# Table of electron affinity, minimum direct gap and ionisation energy for films with (110) faces that contain sulfur

Here are electron affinity, minimum direct gap and ionisation energy for 10 films with (110) faces that contain sulfur. The calculations used PBE0@PBE and were carried out in GPAW. Geometries were taken from a PBEsol relaxation done beforehand.

| crystal | crystal structure | film | electron affinity (eV) | minimum direct gap (eV) | ionisation energy (eV) |
|---|---|---|---|---|---|
| CaSO4(110) | F-43m | 6.0 Å | 1.536 | 7.64 | 9.174 |
| Cd2As2SO6(110) | – | 11 Å, S at the surface | 4.169 | 4.00 | 8.164 |
| SiS2(110) | I-42d | 7.6 Å | 3.704 | 4.18 | 7.857 |
| ZnS(110) | zinc blende | 5.7 Å | 3.052 | 4.40 | 7.205 |
| CdS(110) | zinc blende | 12.5 Å | 3.871 | 3.15 | 7.020 |
| PtSnS4(110) | Imma | 7.6 Å | 4.810 | 1.99 | 6.785 |
| In2TeS(110) | Pmn2_1 | 7.8 Å | 4.179 | 1.92 | 6.098 |
| Pb2SeS(110) | P4/mmm | 6.0 Å | 2.427 | 2.64 | 5.069 |
| Pb3SeS2(110) | I4/mmm | 9.0 Å | 3.041 | 1.98 | 5.017 |
| BaS(110) | rock salt | 6.8 Å | 1.606 | 2.90 | 4.504 |

The ionisation energies mostly follow the minimum direct gaps. A crystal with a larger minimum direct gap usually has a higher ionisation energy. BaS(110) and In2TeS(110) are one exception to this. The minimum direct gap of BaS(110) is larger (2.90 eV against 1.92 eV). Its ionisation energy is lower (4.504 eV against 6.098 eV). The ionisation energy ranges from 4.504 eV for BaS(110) to 9.174 eV for CaSO4(110).